The following table reports calculated Fermi velocities for 11 crystals of the Cu3Au type, obtained with AM05 in Elk. The crystal structures used in these calculations had been relaxed beforehand with PBEsol. The mean atomic mass listed in the table is not a calculated quantity but follows directly from the chemical formula.

```
crystal  mean atomic mass (u)  mean Fermi velocity (×10⁵ m/s)
Pt3Sn                  175.99                           3.162
LuPd3                  123.56                           3.864
LaGa3                   87.02                           5.846
FeNi3                   57.98                           2.951
TiPd3                   91.78                           2.045
InAg3                  109.61                          12.455
Cu3Au                   96.90                           8.485
Cu3Sn                   77.34                          10.871
Ag3Au                  130.15                          10.704
AuPt3                  195.55                           4.028
ScPd3                   91.05                           3.619
```

Of all entries, the Fermi velocity is highest for InAg3, at 12.455 ×10⁵ m/s, and lowest for TiPd3, at 2.045 ×10⁵ m/s. Within this set, the Fermi velocity and the mean atomic mass show no clear relation to each other. Averaged over the 3 crystals that contain palladium, the Fermi velocity is 3.176 ×10⁵ m/s, against 7.313 ×10⁵ m/s for the others.